Overview of distance to the site's neighbours and substitution energy for zinc-doped crystals

For 18 zinc-doped crystals, the table lists distance to the site's neighbours and substitution energy. These are calculated values, obtained with MACE-MPA-0 in MACE.

| crystal | crystal structure | defect | mean distance to neighbours (Å) | substitution energy (eV) |
|---|---|---|---|---|
| AlAgTe2 | P3m1 | Zn-doped, cell of 36 atoms | 2.7132 | -0.65 |
| Sc2CdS4 | spinel | Zn-doped, cell of 28 atoms | 2.4081 | -0.18 |
| Ga3Pt5 | Cmmm | Zn-doped, cell of 32 atoms | 2.7983 | 0.12 |
| Al10WMo | P312 | Zn-doped, cell of 36 atoms | 2.7674 | 0.14 |
| AlGa3Sb2As2 | P-4m2 | Zn-doped, cell of 32 atoms | 2.6336 | 0.21 |
| InAlN2 | R3m | Zn-doped, cell of 28 atoms | 2.0372 | 0.27 |
| BaIn9Ir2 | P6/mmm | Zn-doped, cell of 24 atoms | 3.0644 | 0.28 |
| LaAlSi | I4_1md | Zn-doped, cell of 30 atoms | 2.4787 | 0.62 |
| Al5Ga3As8 | P3m1 | Zn-doped, cell of 48 atoms | 2.4791 | 0.64 |
| AlAgSe2 | I-42d | Zn-doped, cell of 32 atoms | 2.4760 | 0.81 |
| GaInN2 | P3m1 | Zn-doped, cell of 36 atoms | 2.1216 | 1.12 |
| Mg2SiSnN4 | I-4 | Zn-doped, cell of 32 atoms | 2.0844 | 1.51 |
| AlGa2InO6 | Cm | Zn-doped, cell of 40 atoms | 2.0226 | 1.95 |
| GaInO3 | C2/m | Zn-doped, cell of 30 atoms | 1.9797 | 2.12 |
| AlN | zinc blende | Zn-doped, cell of 54 atoms | 2.0239 | 3.13 |
| CoNi3Si8 | Pmmm | Zn-doped, cell of 24 atoms | 2.4758 | 3.14 |
| Al2GaN3 | P3m1 | Zn-doped, cell of 48 atoms | 2.0217 | 3.31 |
| LiAl4Cu3O8 | C2 | Zn-doped, cell of 32 atoms | 2.0224 | 3.60 |

In most cases a larger distance to the site's neighbours goes with a lower substitution energy, although there are exceptions. Take Zn-doped BaIn9Ir2 and Zn-doped Sc2CdS4, which do not fit: the distance to the site's neighbours of Zn-doped BaIn9Ir2 is larger (3.0644 Å, against 2.4081 Å for Zn-doped Sc2CdS4), whilst its substitution energy is higher (0.28 eV, against -0.18 eV). Zn-doped LiAl4Cu3O8 has the highest substitution energy in the table, at 3.60 eV, and Zn-doped AlAgTe2 the lowest, at -0.65 eV.

The defects are all neutral, and their energies refer to atoms exchanged with the pure elements.